Below are 9 point defects in crystals that contain niobium. We calculated their defect formation energy, density of states near the Fermi level and outward shift of the neighbours with r2SCAN, using the unnamed plane-wave code.

| crystal | crystal structure | defect | defect formation energy (eV) | DOS within 0.4 eV of the Fermi level (states/eV per atom) | mean outward shift of neighbours (Å) |
|---|---|---|---|---|---|
| Zr3NbC2N2 | R-3m | Zr-on-Nb antisite, cell of 32 atoms | -0.6 | 0.3 | 0.037 |
| TaNbW2 | P2/m | Ta vacancy, cell of 31 atoms | 3.8 | 0.7 | -0.082 |
| Nb3Ag | P2/m | Ag vacancy, cell of 31 atoms | 2.3 | 0.8 | -0.038 |
| Nb2W2CN3 | Pm | N vacancy (site 1 of 3), cell of 23 atoms | 3.4 | 0.3 | -0.006 |
| NbS2 | – | S vacancy, sheet, cell of 35 atoms | 1.7 | 0.5 | 0.267 |
| TaNbP2 | Cm | P vacancy (site 6 of 6), cell of 35 atoms | 4.4 | 0.3 | 0.016 |
| Ti3NbSi4 | Pmmm | Si vacancy (next to 4 Si and 8 Ti), cell of 31 atoms | 1.9 | 0.6 | -0.024 |
| NbMo2 | CdI2 type | Nb-on-Mo antisite, cell of 27 atoms | -0.2 | 0.5 | 0.023 |
| HfNbCN | R3m | Nb vacancy, cell of 27 atoms | 3.1 | 0.2 | 0.080 |

As a rule, a larger outward shift of the neighbours comes with a lower density of states near the Fermi level. There may be exceptions. Not all crystals follow it. The S vacancy in NbS2 has a larger outward shift of the neighbours than the N vacancy in Nb2W2CN3, 0.267 Å versus -0.006 Å. Its density of states near the Fermi level, however, is higher: 0.5 states/eV per atom versus 0.3 states/eV per atom.

Each defect is neutral. Its energy counts atoms that are exchanged with the pure elements.